Results for point defects in crystals that contain iron: change in volume per atom and distance to the site's neighbours

We calculated change in volume per atom and distance to the site's neighbours for 10 point defects in crystals that contain iron with EAM. LAMMPS was used for all runs. The results are listed below.

| crystal | crystal structure | defect | change in volume (%) | mean distance to neighbours (Å) |
|---|---|---|---|---|
| Fe | bcc | 12.5% Ni | -0.52 | 2.4777 |
| FeNi2 | I4/mmm | Pt-doped, cell of 27 atoms | -0.13 | 2.5256 |
| Fe5Co2 | Fmmm | 12.5% Pt, +1.2% biaxial strain in the (001) plane | -0.01 | 2.4875 |
| FeNi | Fmmm | 6.25% Cu | 0.37 | 2.5374 |
| FeNi3 | Cmmm | 8.33% Cu | 0.66 | 2.5157 |
| Fe2CoPd | P4/mmm | Al-doped, cell of 32 atoms | 1.01 | 2.6924 |
| Fe2Co3Ni3 | P-4m2 | 8.33% Pd | 1.33 | 2.5612 |
| FeNi5Pt2 | P4/mmm | 5% Pd | 1.40 | 2.5965 |
| FePd | R-3m | 25% Ag | 2.46 | 2.6798 |
| Fe2CoNi2 | I4mm | 25% Al | 4.54 | 2.6057 |

Al-doped Fe2CoPd and Fe with 12.5% Ni mark the two ends of the distance to the site's neighbours range. The value is 2.6924 Å for Al-doped Fe2CoPd and 2.4777 Å for Fe with 12.5% Ni. In most cases, the crystal with the larger change in volume per atom also has the larger distance to the site's neighbours. An exception: FeNi5Pt2 with 5% Pd has a larger change in volume per atom than Al-doped Fe2CoPd (1.40 % against 1.01 %), yet its distance to the site's neighbours of 2.5965 Å is smaller than the 2.6924 Å of Al-doped Fe2CoPd.